This screening covered 10 films with (0001) faces. Their mean nearest-neighbour distance and band gap were computed with r2SCAN+rVV10 in the unnamed plane-wave code and are collected in the table.

```json
[
  {"crystal": "LiNbO3(0001)", "crystal structure": "R-3", "film": "18.9 Å", "mean nearest-neighbour distance (Å)": 1.9210, "band gap (eV)": 4.4},
  {"crystal": "MgTiO3(0001)", "crystal structure": "R-3", "film": "13.9 Å", "mean nearest-neighbour distance (Å)": 1.8895, "band gap (eV)": 4.0},
  {"crystal": "ScInO3(0001)", "crystal structure": "R-3", "film": "4.7 Å", "mean nearest-neighbour distance (Å)": 2.0080, "band gap (eV)": 2.6},
  {"crystal": "Y2O3(0001)", "crystal structure": "R-3c", "film": "5.1 Å", "mean nearest-neighbour distance (Å)": 2.1036, "band gap (eV)": 2.6},
  {"crystal": "MgNiO3(0001)", "crystal structure": "R-3", "film": "18.0 Å", "mean nearest-neighbour distance (Å)": 1.8767, "band gap (eV)": 1.2},
  {"crystal": "Cu3Ge(0001)", "crystal structure": "P6_3/mmc", "film": "12.5 Å", "mean nearest-neighbour distance (Å)": 2.5508, "band gap (eV)": 0.0},
  {"crystal": "Co3Si(0001)", "crystal structure": "P6_3/mmc", "film": "5.9 Å", "mean nearest-neighbour distance (Å)": 2.3765, "band gap (eV)": 0.0},
  {"crystal": "ZrFe6Ge4(0001)", "crystal structure": "R-3m", "film": "13.1 Å", "mean nearest-neighbour distance (Å)": 2.5370, "band gap (eV)": 0.0},
  {"crystal": "HfNi3(0001)", "crystal structure": "R-3m", "film": "12.7 Å", "mean nearest-neighbour distance (Å)": 2.5201, "band gap (eV)": 0.0},
  {"crystal": "Al4CoIr2(0001)", "crystal structure": "R-3m", "film": "6.6 Å", "mean nearest-neighbour distance (Å)": 2.4680, "band gap (eV)": 0.0}
]
```

On the whole, the larger the mean nearest-neighbour distance, the smaller the band gap. The rule does not hold for every pair. Although LiNbO3(0001) has the larger mean nearest-neighbour distance (1.9210 Å, compared with 1.8767 Å for MgNiO3(0001)), its band gap of 4.4 eV is larger than the 1.2 eV of MgNiO3(0001). Compare MgTiO3(0001) (mean nearest-neighbour distance 1.8895 Å, band gap 4.0 eV) with MgNiO3(0001) (mean nearest-neighbour distance 1.8767 Å, band gap 1.2 eV). The mean nearest-neighbour distance nearly agrees, while the band gap does not. The largest mean nearest-neighbour distance in the table, 2.5508 Å, is found for Cu3Ge(0001). At the other end, MgNiO3(0001) has the smallest mean nearest-neighbour distance, 1.8767 Å.